This table covers 10 point defects in crystals that contain oxygen. Their gap between filled and empty levels and maximum shift of a host atom were calculated in the unnamed plane-wave code at the PBE level.

| crystal | crystal structure | defect | gap between filled and empty levels (eV) | max. shift of a host atom (Å) |
|---|---|---|---|---|
| AlFe2BiO6 | R3 | Bi vacancy, cell of 39 atoms | 0.000 | 0.35 |
| ScAl3O6 | R3 | O vacancy (site 2 of 2), cell of 39 atoms | 1.974 | 0.11 |
| In2Ge2O7 | Fd-3m | Cu interstitial, cell of 45 atoms | 0.000 | 0.34 |
| InGaZnO4 | R3m | O vacancy (next to 1 Ga), +0.8% biaxial strain in the (0001) plane, cell of 27 atoms | 0.301 | 0.14 |
| ZnO | zinc blende | H interstitial, cell of 33 atoms | 0.000 | 0.42 |
| LaGd3O6 | Pm | Gd vacancy (site 2 of 3), cell of 29 atoms | 0.000 | 0.47 |
| ZrTi3O8 | C222 | Ti vacancy (site 1 of 2), cell of 35 atoms | 0.466 | 1.40 |
| HfZn2SnO6 | R3 | Sn-on-Zn antisite (site 2 of 2), cell of 40 atoms | 1.373 | 0.30 |
| ZrTi2Pb3O9 | P4mm | O vacancy (site 1 of 6), cell of 29 atoms | 0.733 | 0.21 |
| HfO2 | Pca2_1 | O vacancy (4-fold site), cell of 23 atoms | 1.382 | 0.07 |

Crystals with a larger gap between filled and empty levels tend to have a smaller maximum shift of a host atom. The Ti vacancy in ZrTi3O8 runs against this trend: its gap between filled and empty levels is larger than that of the Cu interstitial in In2Ge2O7 (0.466 eV against 0.000 eV), yet its maximum shift of a host atom, at 1.40 Å, is larger than the 0.34 Å of the Cu interstitial in In2Ge2O7.